For 14 crystals of space group Cmmm that contain silicon, the table gives the density and volume per atom. These are calculated values, obtained with PBEsol in CP2K 2026.2. The mean atomic mass is not a result of the calculations. It follows directly from the formula of each crystal.

```
crystal,density (g/cm³),mean atomic mass (u),volume per atom (Å³)
TiSiO4,4.2,23.3,9.184
SiGeO4,5.2,27.5,8.830
Si3SnO8,5.1,27.6,9.045
SiGe3O8,5.6,31.2,9.259
SnSiO4,5.7,35.1,10.220
HfSi2SnO8,6.5,40.1,10.172
Co3RuSi8,5.3,41.9,13.168
NiSi,6.5,43.4,11.079
ZrSi,5.6,59.7,17.743
TiW2MoSi8,7.5,61.3,13.554
MoSiGe,7.6,65.6,14.358
WMoSi2Ge2,9.3,80.2,14.360
WSiGe,11.0,94.9,14.372
TaSi,11.3,104.5,15.415
```

On the whole, the mean atomic mass is higher where the density is higher, although this is a tendency and not a strict rule. HfSi2SnO8 and ZrSi go against the tendency. Although the density of HfSi2SnO8 is higher (6.5 g/cm³ versus 5.6 g/cm³), its mean atomic mass is lower than that of ZrSi (40.1 u versus 59.7 u). One might expect ZrSi to be denser than HfSi2SnO8, since its atoms are heavier. Each atom, however, occupies more room (17.743 Å³ compared with 10.172 Å³), and this is why ZrSi ends up less dense. The density is highest for TaSi, at 11.3 g/cm³, and lowest for TiSiO4, at 4.2 g/cm³.